Covered here: 13 crystals of space group P6/mmm that contain rubidium, each with its density and volume per atom as calculated by PBE in VASP 6.6.1. Densities calculated with PBE are usually slightly too low, since its volumes are slightly larger than measured.

```
crystal   density (g/cm³)  volume per atom (Å³)
RbBi3                 8.4                 35.06
RbRe2                 8.4                 30.31
RbW2                  7.9                 31.93
Rb2Re                 6.4                 31.12
RbGe2Sb3              5.4                 30.71
RbHoBr4               4.9                 32.20
RbPtH6                2.5                 24.18
RbBaSi2               2.4                 48.61
Rb3AlC2               2.2                 38.17
RbSr                  2.0                 71.05
Rb3Zn2                1.7                 76.04
Rb                    1.5                 91.66
RbNa                  1.1                 81.58
```

As a rule, though not always, the entries with a higher density show a smaller volume per atom. RbBi3 and RbPtH6 run against this tendency: RbBi3 has the higher density of the two (8.4 g/cm³ against 2.5 g/cm³), yet its volume per atom is larger (35.06 Å³ against 24.18 Å³). For RbBi3, the larger volume per atom does not make it the less dense crystal. Its atoms average 178 u, compared with 36 u for RbPtH6, and density is mean atomic mass divided by volume per atom. That settles which of the two is denser.